Calculations with PBEsol in Quantum ESPRESSO give the distance to the site's neighbours, maximum gap near the Fermi level and change in volume per atom for the 9 point defects in crystals that contain selenium in the table below.

| crystal | crystal structure | defect | mean distance to neighbours (Å) | max. gap near the Fermi level (eV) | change in volume (%) |
|---|---|---|---|---|---|
| Cd2SeS | P-4m2 | I-doped, +3% biaxial strain in the (001) plane, cell of 32 atoms | 3.006 | 0.6 | 3.08 |
| Zn2Cd2SeS3 | P3m1 | Hg-doped, cell of 32 atoms | 2.549 | 0.6 | 1.68 |
| MgZnSe2 | P3m1 | 5.56% Sb | 2.694 | 0.7 | 1.33 |
| Ca4Te3Se | Pm-3m | Pb-doped, cell of 32 atoms | 3.148 | 1.5 | 0.73 |
| Cd3Te2Se | I-4m2 | 11.1% Cl | 2.817 | 0.4 | 0.70 |
| Cd3HgSe2S2 | Pmm2 | P-doped, cell of 32 atoms | 2.468 | 0.2 | -0.21 |
| NbTl3Se2S2 | Fmm2 | 12.5% P, −2.4% biaxial strain in the (001) plane | 2.380 | 1.1 | -1.04 |
| VTl3Se4 | I-43m | 6.25% P | 2.249 | 1.2 | -1.44 |
| Pb5Se2S3 | R-3m | 20% Ag | 2.716 | 0.4 | -7.78 |

The maximum gap near the Fermi level is largest for Pb-doped Ca4Te3Se, at 1.5 eV, and smallest for P-doped Cd3HgSe2S2, at 0.2 eV. Knowing the change in volume per atom of a crystal in this table tells us little about its maximum gap near the Fermi level. Of the crystals in the table, 4 contain cadmium. Their mean maximum gap near the Fermi level is 0.5 eV, while that of the others is 1.0 eV.